# Computed density of states near the Fermi level, distance to the site's neighbours and change in volume per atom across point defects in crystals that contain zirconium

All values below come from LAK calculations in VASP 6.6.1 and give the density of states near the Fermi level, distance to the site's neighbours and change in volume per atom of 9 point defects in crystals that contain zirconium.

| crystal | crystal structure | defect | DOS within 0.4 eV of the Fermi level (states/eV per atom) | mean distance to neighbours (Å) | change in volume (%) |
|---|---|---|---|---|---|
| ZrV2 | cubic Laves | 25% Ti | 1.77 | 3.054 | −2.5 |
| ZrMoN2 | P-6m2 | O-doped, cell of 36 atoms | 0.43 | 2.355 | 0.3 |
| Li2ZrRh4Bi | R-3m | 25% Ag | 0.42 | 3.151 | 9.1 |
| Zr3Ti4N7 | Immm | 25% Sn | 0.39 | 2.326 | 5.9 |
| Zr2NbN3 | P-3m1 | O-doped, cell of 24 atoms | 0.36 | 2.392 | 0.2 |
| Zr5HfN6 | P-6m2 | 16.7% B | 0.33 | 2.344 | 3.5 |
| ZrTa5C6 | P-3m1 | 16.7% B | 0.29 | 2.283 | 1.4 |
| ZrTaNb2N4 | P3m1 | Sb-doped, −2.4% biaxial strain in the (0001) plane, cell of 32 atoms | 0.25 | 2.345 | 1.2 |
| Zr2CS | P6_3/mmc | 25% Hf | 0.23 | 2.296 | −1.3 |

The density of states near the Fermi level ranges from 0.23 states/eV per atom for Zr2CS with 25% Hf to 1.77 states/eV per atom for ZrV2 with 25% Ti. A higher density of states near the Fermi level mostly goes with a larger distance to the site's neighbours. Not every pair follows the rule. The density of states near the Fermi level of Zr3Ti4N7 with 25% Sn is higher than that of Sb-doped ZrTaNb2N4, 0.39 states/eV per atom against 0.25 states/eV per atom, yet its distance to the site's neighbours, 2.326 Å, is smaller than that of Sb-doped ZrTaNb2N4, 2.345 Å.